For this table we took 15 films with (010) faces and ran HSE06 calculations in VASP to get their electron affinity, ionisation energy and band gap. The structures we used had already been relaxed with r2SCAN, a different method from the one used here.

```
crystal             crystal structure              film  electron affinity (eV)  ionisation energy (eV)  band gap (eV)
TaNbP2(010)                        Pc            14.1 Å                    3.81                     4.0          0.218
YCN(010)                         C2/m             3.7 Å                    3.89                     4.6          0.683
SiSn(010)                        Imm2  11.1 Å, H-capped                    3.59                     5.0          1.366
GaIn4Sb3As2(010)                   Cm             8.9 Å                    3.62                     5.1          1.451
In3SbAsP(010)                      Cm             6.6 Å                    4.23                     5.3          1.049
ScAl5N6(010)                     C2/m            13.2 Å                    3.42                     5.5          2.052
Sc2Ge2Te4Se(010)                   Cm             5.8 Å                    3.39                     5.5          2.110
AlGa3PN3(010)                      Cm             8.3 Å                    3.37                     5.7          2.296
ZnCd2Hg3Te3S3(010)                 Cm            19.5 Å                    4.79                     5.7          0.890
Zn5Te4Se(010)                      Cm             8.5 Å                    3.08                     5.8          2.755
OsP2(010)                        Pnnm            11.8 Å                    4.66                     5.9          1.258
MgZn2CdS4(010)                     Cm             7.8 Å                    3.27                     6.9          3.642
BaNiF4(010)                    Cmc2_1             7.2 Å                    2.81                     8.2          5.350
PbO2(010)                        Pbcn            14.8 Å                    7.38                     8.4          1.044
TiGeO4(010)                      Cmmm             9.6 Å                    6.22                     8.5          2.309
```

On the whole, band gap and electron affinity pulled in opposite directions here. Where the band gap was larger, the electron affinity was mostly smaller. An exception we marked was TiGeO4(010). Its band gap of 2.309 eV was larger than the 0.218 eV of TaNbP2(010), but its electron affinity of 6.22 eV came out larger than the 3.81 eV of TaNbP2(010).

For In3SbAsP(010) and PbO2(010) the band gap was practically the same (1.049 eV and 1.044 eV), while the electron affinity was not, with 4.23 eV for In3SbAsP(010) and 7.38 eV for PbO2(010). BaNiF4(010) stood out with the largest band gap of the set, 5.350 eV, and TaNbP2(010) with the smallest band gap, 0.218 eV.